## Crystals that contain nitrogen: minimum direct gaps

We calculated minimum direct gaps for 9 crystals that contain nitrogen. The runs used WC in GPAW 26.7.0. Results are in the table. Before these calculations, the structures were relaxed with PBE. Note on the mass column: it is taken from the formula and was not calculated.

```
crystal,structure,minimum direct gap (eV),mean atomic mass (u)
ScAl3N4,Pm,3.61,22.7
ZnSiN2,Pna2_1,3.43,30.4
Ge2N2O,Cmc2_1,2.66,37.9
GaAlN2,R3m,2.56,31.2
Si5GeN8,R-3m,2.29,23.2
YAlN2,P3m1,2.18,36.0
YGa2InN4,Cm,0.76,49.9
Ga2InN3,Cm,0.58,49.4
YGaInN3,Imm2,0.51,52.6
```

Crystals with a larger minimum direct gap mostly have a lower mean atomic mass. Compare Ge2N2O and Si5GeN8. Minimum direct gap: 2.66 eV and 2.29 eV. Mean atomic mass: 37.9 u and 23.2 u. So Ge2N2O has the larger minimum direct gap but the higher mean atomic mass. Mean minimum direct gap: 0.62 eV for the 3 crystals that contain indium, 2.79 eV for the rest.